Here are the lattice parameter a, bulk modulus and Young's modulus for 9 crystals of space group Pmmm that contain platinum. All values were calculated with EAM, using LAMMPS.

```
crystal     a (Å)  bulk modulus (GPa)  Young's modulus (GPa)
FeCoPt2     2.652              224.30                 169.09
Co2PdPt     2.664              222.29                 180.61
FeCoNi2Pt4  3.602              217.81                 159.73
Fe2CoNi4Pt  3.568              173.14                 160.87
Pd5Pt       2.741              212.64                 157.65
CoNiCuPt    3.632              188.81                 159.30
NiPdPt2     2.705              248.18                 173.01
Al7Pt       2.807               84.76                  95.50
Fe11NiPt4   3.628              161.35                  94.77
```

NiPdPt2 has the highest bulk modulus in the table, 248.18 GPa, and Al7Pt the lowest, 84.76 GPa. On the whole, the bulk modulus tends to be higher where the Young's modulus is higher. Compare Fe2CoNi4Pt and Pd5Pt: the Young's modulus is higher for Fe2CoNi4Pt (160.87 GPa, against 157.65 GPa), but the bulk modulus is lower (173.14 GPa, against 212.64 GPa).